The table holds calculated lattice parameter a and elastic constant C12 of 10 crystals with the rock-salt structure. Method: PET-OMat-S. Program: UPET 0.3.1.

| crystal | a (Å) | C12 (GPa) |
|---|---|---|
| PbBi | 6.51 | 17.64 |
| LuSe | 5.64 | 32.19 |
| LaN | 5.31 | 76.51 |
| BaS | 6.46 | 17.39 |
| NaCl | 5.69 | 11.91 |
| MgS | 5.23 | 39.05 |
| InN | 4.71 | 109.23 |
| NiS | 4.73 | 61.74 |
| ScAs | 5.49 | 30.75 |
| FeO | 4.39 | 149.16 |

The elastic constant C12 is highest for FeO (149.16 GPa) and lowest for NaCl (11.91 GPa). Where the lattice parameter a is larger, the elastic constant C12 is mostly lower. PbBi and NaCl break the trend. The lattice parameter a is larger for PbBi (6.51 Å) than for NaCl (5.69 Å). The elastic constant C12 is higher for PbBi (17.64 GPa) than for NaCl (11.91 GPa).